# Boron vacancies: calculated defect formation energy and outward shift of the neighbours

The table below lists the defect formation energy and outward shift of the neighbours of 18 boron vacancies. All values were calculated with PBEsol in Quantum ESPRESSO.

```
crystal    crystal structure                                     defect  defect formation energy (eV)  mean outward shift of neighbours (Å)
Mg2VBO6                   R3                B vacancy, cell of 39 atoms                          10.0                                 0.557
B3PN2                   P3m1  B vacancy (next to 4 N), cell of 23 atoms                           2.8                                 0.190
AlGaB4N6                  Pm  B vacancy (site 3 of 4), cell of 23 atoms                           7.3                                 0.153
B2PN                    P3m1  B vacancy (4-fold site), cell of 35 atoms                           0.6                                 0.130
LaRh3B2               P6/mmm                B vacancy, cell of 35 atoms                           1.0                                 0.099
Al2FeB6                 C2/m  B vacancy (site 1 of 3), cell of 26 atoms                           2.1                                 0.051
HfB2                  P6/mmm                B vacancy, cell of 23 atoms                           2.2                                 0.041
HfTiB4                P6/mmm                B vacancy, cell of 23 atoms                           3.7                                 0.035
TiB2                  P6/mmm                B vacancy, cell of 23 atoms                           2.0                                 0.019
GaB5As6                 Pmm2  B vacancy (site 3 of 3), cell of 23 atoms                           2.0                                 0.009
B3AsP2                  Pmm2  B vacancy (site 3 of 4), cell of 23 atoms                           2.8                                 0.007
CaB6                   Pm-3m                B vacancy, cell of 55 atoms                           4.4                                 0.005
MoB2                  P6/mmm                B vacancy, cell of 23 atoms                          −0.8                                −0.028
B5SbAs4                  R3m  B vacancy (site 3 of 5), cell of 29 atoms                           2.2                                −0.048
MnB2                  P6/mmm                B vacancy, cell of 23 atoms                           0.7                                −0.054
SrAl2B2O7                R32                B vacancy, cell of 35 atoms                          11.2                                −0.105
LaBN2                    P-1  B vacancy (site 1 of 3), cell of 23 atoms                           5.6                                −0.126
CaZrPt6B                P4mm                B vacancy, cell of 35 atoms                           1.2                                −0.141
```

The largest outward shift of the neighbours in the table belongs to the B vacancy in Mg2VBO6, with 0.557 Å, and the smallest outward shift of the neighbours to the B vacancy in CaZrPt6B, with −0.141 Å. We find no clear connection between the defect formation energy and the outward shift of the neighbours for these crystals.